# Point defects in crystals that contain carbon compared by outward shift of the neighbours, defect formation energy and maximum shift of a host atom

Below are outward shift of the neighbours, defect formation energy and maximum shift of a host atom of 8 point defects in crystals that contain carbon, calculated with MACE-MPA-0 using MACE.

```
crystal   crystal structure                                      defect  mean outward shift of neighbours (Å)  defect formation energy (eV)  max. shift of a host atom (Å)
SrCaC2O6             Pmc2_1                Ca vacancy, cell of 39 atoms                                 0.278                           8.3                          0.426
NbSi3C4                P3m1  Si vacancy (site 1 of 3), cell of 31 atoms                                 0.209                           6.5                          0.212
Ti2SnC             P6_3/mmc                Ti vacancy, cell of 31 atoms                                 0.103                           4.0                          0.103
TaAlSiC                 R3m                Ta vacancy, cell of 27 atoms                                 0.113                           2.6                          0.640
Mo2AlC             P6_3/mmc                Al vacancy, cell of 31 atoms                                 0.002                           2.4                          0.043
TiWCS                 P-6m2   S vacancy (next to 6 W), cell of 31 atoms                                -0.015                           2.1                          0.054
TaNbCN                  R3m                 C vacancy, cell of 27 atoms                                -0.017                           0.7                          0.078
TiTaWC3                Imm2   C vacancy (site 3 of 3), cell of 29 atoms                                 0.087                          -0.2                          0.116
```

The largest outward shift of the neighbours belongs to the Ca vacancy in SrCaC2O6 (0.278 Å) and the smallest to the C vacancy in TaNbCN (-0.017 Å). Where the outward shift of the neighbours is larger, the defect formation energy is mostly higher as well. The C vacancy in TiTaWC3 breaks the pattern relative to the S vacancy in TiWCS, with a larger outward shift of the neighbours (0.087 Å vs -0.015 Å) but a lower defect formation energy (-0.2 eV vs 2.1 eV).

Only neutral defects are considered, and their energies assume atoms are exchanged with the pure elements.